Below are the distance to the site's neighbours and change in volume per atom of 8 aluminium-doped crystals. All values were calculated with PET-MAD-S 1.6 using UPET.

\begin{tabular}{lrrrr}
\hline
crystal & crystal structure & defect & mean distance to neighbours (Å) & change in volume (\%) \\
\hline
SiGe2SnO8 & C2/m & Al-doped, cell of 48 atoms & 1.91 & -1.544 \\
ZnHgSeS & Pmm2 & Al-doped, cell of 32 atoms & 2.37 & -1.445 \\
Ga4In2As3P3 & P1 & Al-doped, cell of 36 atoms & 2.44 & -1.204 \\
Si3Ge5Sn2 & Imm2 & Al-doped, cell of 30 atoms & 2.47 & 0.677 \\
Be4GaRe & F-43m & Al-doped, cell of 24 atoms & 2.59 & -0.282 \\
Pt2SiGe & Pm & Al-doped, cell of 32 atoms & 2.67 & -0.437 \\
Si3Sn5 & P-43m & Al-doped, cell of 32 atoms & 2.67 & 0.492 \\
HfTiSi2 & Pmn2\_1 & Al-doped, cell of 32 atoms & 2.67 & 0.705 \\
\hline
\end{tabular}

Of the crystals in the table, Al-doped HfTiSi2 has the largest change in volume per atom, at 0.705 %, and Al-doped SiGe2SnO8 the smallest, at -1.544 %. On the whole, the change in volume per atom follows the distance to the site's neighbours upward, although some crystals may not fit the trend. The trend does not hold for Al-doped Pt2SiGe compared with Al-doped Si3Ge5Sn2. With 2.67 Å against 2.47 Å, Al-doped Pt2SiGe has the larger distance to the site's neighbours, but its change in volume per atom of -0.437 % is smaller than that of Al-doped Si3Ge5Sn2, which is 0.677 %. If we take only the 5 crystals that contain silicon, their mean change in volume per atom is -0.021 %, while the rest of the table averages -0.977 %.